Computed mean nearest-neighbour distance, formation energy and density for a set of crystals of three elements

Using UPET at the PET-OMat-S level, we calculated the mean nearest-neighbour distance, formation energy and density of 10 crystals of three elements. The results are tabulated below. Note on the mean atomic mass: it follows from the composition and is not an output of the calculations.

| crystal | mean nearest-neighbour distance (Å) | formation energy (eV/atom) | mean atomic mass (u) | density (g/cm³) |
|---|---|---|---|---|
| NbSi5C6 (P3m1) | 1.918 | -0.11 | 25 | 3.8 |
| LaTiSi2 (Pmn2_1) | 2.637 | -0.61 | 61 | 5.1 |
| GdB3C3 (R3m) | 1.663 | -0.12 | 32 | 5.4 |
| V3CdN (Pm-3m) | 2.177 | -0.40 | 56 | 7.1 |
| La2CdPb (Amm2) | 3.233 | -0.46 | 149 | 7.4 |
| TaNb2P3 (P2/m) | 2.500 | -0.55 | 77 | 7.7 |
| RuMoN2 (P-3m1) | 2.155 | 0.04 | 56 | 9.4 |
| Cu2AuSn (Heusler) | 2.763 | 0.00 | 111 | 11.3 |
| Hf2TaSi2 (P4/mbm) | 2.577 | -0.80 | 119 | 11.4 |
| InNi2Au2 (P3m1) | 2.667 | 0.18 | 125 | 12.8 |

La2CdPb tops the table for mean nearest-neighbour distance with 3.233 Å, while GdB3C3 comes last with 1.663 Å. The mean atomic mass and the mean nearest-neighbour distance broadly move together: crystals with a higher mean atomic mass mostly show a larger mean nearest-neighbour distance. The tendency does not hold for GdB3C3 and NbSi5C6. The mean atomic mass is 32 u for GdB3C3 and 25 u for NbSi5C6, while the mean nearest-neighbour distance is 1.663 Å and 1.918 Å respectively, so the mean nearest-neighbour distance of GdB3C3 is smaller.